Table of volume per atom and density for crystals that contain caesium

Please find below the volume per atom and density of 14 crystals that contain caesium, which I calculated with CHGNet 0.3.0 in the chgnet package. The column for mean atomic mass requires no calculation, since it follows from the formula.

```
crystal                     mean atomic mass (u)  volume per atom (Å³)  density (g/cm³)
Cs2AuPtF6 (Fm-3m)                           77.2                 19.72             6.50
CsLaNF (R3m)                                76.2                 22.98             5.51
Cs2AgSbF6 (Fm-3m)                           60.9                 20.49             4.94
CsSnF3 (cubic perovskite)                   61.7                 21.64             4.74
CsPbI3 (cubic perovskite)                  144.2                 52.67             4.55
CsPbBr3 (cubic perovskite)                 116.0                 43.79             4.40
Cs2SnPbBr6 (P4/mmm)                        107.1                 42.74             4.16
CsInWMoO8 (P3m1)                            54.6                 22.02             4.12
Cs2Se (Pnma)                               114.9                 47.17             4.05
Cs2KInI6 (Fm-3m)                           118.1                 51.13             3.84
Cs3Sb (P6_3/mmc)                           130.1                 56.47             3.83
Cs2SiF6 (Fm-3m)                             45.3                 20.36             3.70
Cs2AgSbCl6 (Fm-3m)                          70.8                 31.83             3.69
Cs2LiLaCl6 (Fm-3m)                          62.4                 32.05             3.23
```

The volume per atom ranges from 19.72 Å³ for Cs2AuPtF6 to 56.47 Å³ for Cs3Sb. Crystals with a higher mean atomic mass tend, on the whole, to have a larger volume per atom as well.

This does not hold for Cs2AuPtF6 and CsInWMoO8. The mean atomic mass of Cs2AuPtF6 is higher, at 77.2 u against 54.6 u, but its volume per atom is smaller, at 19.72 Å³ against 22.02 Å³. The tendency does not hold for CsLaNF and Cs2LiLaCl6 either. Of these two, CsLaNF has the higher mean atomic mass (76.2 u versus 62.4 u), and yet its volume per atom of 22.98 Å³ is smaller than that of Cs2LiLaCl6, which is 32.05 Å³. Taking separately the 5 crystals that contain fluorine, I find a mean volume per atom of 21.04 Å³, compared with 42.21 Å³ for the other crystals.